### Bulk modulus, maximum zone-centre phonon frequency without LO shift, Young's modulus and density for crystals of space group Pm

Using PBE as implemented in the unnamed plane-wave code, the bulk modulus, maximum zone-centre phonon frequency without LO shift, Young's modulus and density were calculated for 6 crystals of space group Pm. The results are shown below. As a rule, PBE overestimates volumes slightly and therefore underestimates densities slightly.

| crystal | bulk modulus (GPa) | max. phonon at Γ, no LO shift (cm⁻¹) | Young's modulus (GPa) | density (g/cm³) |
|---|---|---|---|---|
| Al3SbAs2 | 59.84 | 359.82 | 89 | 3.8 |
| La2YAlO6 | 90.41 | 690.95 | 89 | 4.7 |
| Mg2ZnCdTe4 | 35.92 | 250.98 | 37 | 4.5 |
| AlGa2As2N | 79.88 | 527.22 | 115 | 4.9 |
| YAlGa2N4 | 148.26 | 696.83 | 163 | 5.0 |
| ScAlGa2N4 | 164.36 | 678.32 | 202 | 4.6 |

Looking down the density column, the largest value belongs to YAlGa2N4 (5.0 g/cm³) and the smallest to Al3SbAs2 (3.8 g/cm³). If we order the crystals by density, the maximum zone-centre phonon frequency without LO shift mostly increases along the list as well. A case that runs against it is Mg2ZnCdTe4, whose density of 4.5 g/cm³ exceeds the 3.8 g/cm³ of Al3SbAs2, while its maximum zone-centre phonon frequency without LO shift of 250.98 cm⁻¹ is lower than the value for Al3SbAs2, 359.82 cm⁻¹. Of the crystals in the table, 3 contain gallium. Their mean density is 4.8 g/cm³, compared with 4.3 g/cm³ for all the others.